**Table of volume per atom and band gap for crystals of space group Cm**

For 15 crystals of space group Cm, the table gives the volume per atom and band gap as we calculate them with AM05, using VASP 6.6.1. We take the mean atomic mass from the formula, not from the calculations.

```
crystal        mean atomic mass (u)  volume per atom (Å³)  band gap (eV)
Al2SiGeO7                        24                  10.5          3.760
Ga2SiGeO7                        32                  11.1          2.824
In2SiGeO7                        40                  12.5          2.523
Si2GeC                           35                  14.9          0.738
Ta2AsP                          117                  16.2          0.000
Nb2AsP                           73                  16.4          0.000
SnGeSiC                          58                  18.0          0.000
AlGaS3                           39                  19.0          1.278
SiGe                             50                  21.5          0.442
SnPb2SeS2                       113                  26.0          0.203
AlGa2InSb2AsP                    79                  26.4          0.390
SiSn                             73                  26.8          0.000
Si5Ge3Sn4                        69                  27.6          0.000
Sn2Sb2Se5                        97                  27.7          0.000
MgCdTeS                          74                  28.4          1.240
```

In most cases, a larger band gap goes with a lower mean atomic mass. The tendency does not hold for AlGa2InSb2AsP and SnGeSiC. Although AlGa2InSb2AsP has the larger band gap of the two, 0.390 eV against 0.000 eV, its mean atomic mass of 79 u is higher than the 58 u of SnGeSiC.

The tendency fails for SnPb2SeS2 and Nb2AsP too. Here SnPb2SeS2 reaches the larger band gap (0.203 eV against 0.000 eV), and yet the mean atomic mass of SnPb2SeS2 is higher than that of Nb2AsP, at 113 u compared with 73 u. The 3 crystals that contain oxygen have a mean band gap of 3.036 eV, the others one of 0.358 eV.